We start from 9 crystals that contain germanium. For each of them the table gives the elastic constant C33 and bulk modulus, calculated at the PET-OMAD-S level with UPET 0.3.1.

\begin{tabular}{lrr}
\hline
crystal & C33 (GPa) & bulk modulus (GPa) \\
\hline
MgGeN2 (R-3m) & 444.95 & 192.58 \\
W3Ge4 (I4/mmm) & 347.92 & 200.12 \\
ZnGeN2 (R3m) & 308.25 & 158.10 \\
Ti3NbGe2 (I4mm) & 274.44 & 137.46 \\
LiBe2GeSn (P4/nmm) & 157.47 & 63.65 \\
Ge5C (I-4m2) & 136.53 & 87.13 \\
Zn2WGeO6 (R3) & 133.47 & 105.98 \\
Si4Ge7Sn5 (P3m1) & 113.85 & 57.57 \\
CdAg2GeTe4 (I-42m) & 57.27 & 45.02 \\
\hline
\end{tabular}

- No crystal in the table exceeds W3Ge4 in bulk modulus (200.12 GPa), and none falls below CdAg2GeTe4 (45.02 GPa).
- Crystals with a higher elastic constant C33 mostly have a higher bulk modulus as well, although this is a tendency rather than a strict rule.
- A counterexample is found in LiBe2GeSn and Zn2WGeO6: 157.47 GPa against 133.47 GPa in elastic constant C33, so LiBe2GeSn has the higher elastic constant C33, but 63.65 GPa against 105.98 GPa in bulk modulus, so its bulk modulus is lower.